Crystals that contain titanium compared by volume per atom, elastic constant C33, elastic constant C13 and Poisson's ratio

The table below gives the volume per atom, elastic constant C33, elastic constant C13 and Poisson's ratio of 6 crystals that contain titanium, calculated with PET-OMat-S in UPET.

| crystal | volume per atom (Å³) | C33 (GPa) | C13 (GPa) | Poisson's ratio |
|---|---|---|---|---|
| HfTi2C2N (P-3m1) | 10.8 | 458 | 134.07 | 0.22 |
| Hf2TiVN4 (P4mm) | 10.7 | 461 | 113.13 | 0.27 |
| ZrTiVN3 (P3m1) | 10.2 | 390 | 195.08 | 0.28 |
| TiNbCo8W2 (P3m1) | 12.2 | 355 | 129.29 | 0.30 |
| Ti2CuRu (P4mm) | 14.6 | 209 | 119.57 | 0.32 |
| HfTi2MnO6 (R3) | 11.5 | 237 | 119.08 | 0.33 |

The highest Poisson's ratio in the table belongs to HfTi2MnO6, at 0.33, and the lowest to HfTi2C2N, at 0.22. Compare elastic constant C33 and Poisson's ratio and you find that the higher the elastic constant C33, the lower the Poisson's ratio, in most but not all cases. The tendency does not hold everywhere. Take Hf2TiVN4 and HfTi2C2N: Hf2TiVN4 has the higher elastic constant C33, 461 GPa against 458 GPa, but its Poisson's ratio of 0.27 is higher than the 0.22 of HfTi2C2N. With 458 GPa and 461 GPa, HfTi2C2N and Hf2TiVN4 are almost equal in elastic constant C33, yet the Poisson's ratio is 0.22 for HfTi2C2N and 0.27 for Hf2TiVN4.